## Calculated effective hole mass, effective electron mass and mean nearest-neighbour distance for crystals of space group R3m that contain selenium

The table lists the effective hole mass, effective electron mass and mean nearest-neighbour distance of 8 crystals of space group R3m that contain selenium. All values were calculated with r2SCAN+D3(BJ) in GPAW.

| crystal | hole mass (mₑ) | electron mass (mₑ) | mean nearest-neighbour distance (Å) |
|---|---|---|---|
| InSe | 0.22 | 0.116 | 2.64 |
| GaInTeSe | 0.23 | 0.119 | 2.62 |
| GaInSe2 | 0.25 | 0.127 | 2.55 |
| In2SeS | 0.28 | 0.145 | 2.58 |
| HgSnSe2 | 0.31 | 0.309 | 2.68 |
| GaInSeS | 0.33 | 0.156 | 2.49 |
| Ga2SeS | 0.39 | 0.402 | 2.40 |
| Al2SeS | 0.59 | 0.500 | 2.38 |

Crystals with a larger effective hole mass mostly have a smaller mean nearest-neighbour distance. There are exceptions. HgSnSe2 is an exception. Its effective hole mass is larger than that of GaInTeSe (0.31 mₑ against 0.23 mₑ). Yet its mean nearest-neighbour distance is larger: 2.68 Å against 2.62 Å. The mean nearest-neighbour distance is largest for HgSnSe2 and smallest for Al2SeS. The values are 2.68 Å and 2.38 Å. Series with one element going down a group: Al2SeS 2.38 Å, Ga2SeS 2.40 Å, In2SeS 2.58 Å. Each step gives a higher value of mean nearest-neighbour distance.